For each of 10 point defects in crystals that contain bismuth, we calculated the change in volume per atom and distance to the site's neighbours with PBE, using SIESTA 5.4.2.

```
crystal     crystal structure                      defect  change in volume (%)  mean distance to neighbours (Å)
Li2NbBiO6                 R-3                     16.7% P                33.414                             2.43
SiBi12O20                 I23   N-doped, cell of 33 atoms                 1.195                             2.33
Ga5Bi3P2                 Imm2                      10% Si                 0.591                             2.73
SrMg2Bi2                P-3m1                    8.33% Sn                -0.407                             2.91
AuBiO3                   Ama2                     16.7% N                -0.547                             2.00
BaMg2Bi2                P-3m1                      25% Sn                -0.723                             2.98
NaLaMg4Bi4               P2/m                      25% Te                -0.789                             3.17
RbBi2             cubic Laves                    6.25% Cd                -1.896                             3.37
NaBiH6                    R-3  Sn-doped, cell of 32 atoms                -4.065                             1.87
In5Bi2P3                I-4m2                      20% Si                -5.082                             2.58
```

The change in volume per atom ranges from -5.082 % for In5Bi2P3 with 20% Si to 33.414 % for Li2NbBiO6 with 16.7% P. Across the table, the change in volume per atom does not follow the distance to the site's neighbours in any obvious way. Mean change in volume per atom: 11.354 % for the 3 crystals that contain oxygen, -1.767 % for all others.